The table below lists the electron affinity, minimum direct gap and ionisation energy I have calculated so far for 7 films with (110) faces that contain oxygen, using HSE06@PBE in GPAW. All structures were relaxed beforehand with PBEsol, and I kept them fixed for the calculations reported here.

| crystal | crystal structure | film | electron affinity (eV) | minimum direct gap (eV) | ionisation energy (eV) |
|---|---|---|---|---|---|
| SnO2(110) | rutile | 6.7 Å | 6.5 | 2.654 | 9.113 |
| GeO2(110) | rutile | 15.7 Å | 6.0 | 3.184 | 9.168 |
| In2Ge2O7(110) | C2/m | 5.2 Å | 5.4 | 3.540 | 8.839 |
| Zn5Se3O2(110) | – | 10 Å, O at the surface | 4.6 | 1.371 | 5.921 |
| AlGaO3(110) | C2/m | 8.7 Å | 3.7 | 4.408 | 8.074 |
| Lu2Si2O7(110) | C2/m | 5.3 Å | 2.5 | 5.370 | 7.793 |
| HfO2(110) | I4_1/amd | 5.6 Å | 2.4 | 5.514 | 7.958 |

Of the crystals in the table, HfO2(110) has the largest minimum direct gap (5.514 eV) and Zn5Se3O2(110) the smallest minimum direct gap (1.371 eV). On the whole, a smaller electron affinity is mostly found in the crystals whose minimum direct gap is larger. The trend does not hold for GeO2(110) and Zn5Se3O2(110). Although the minimum direct gap of GeO2(110) is larger (3.184 eV compared with 1.371 eV), its electron affinity of 6.0 eV is larger than the 4.6 eV of Zn5Se3O2(110).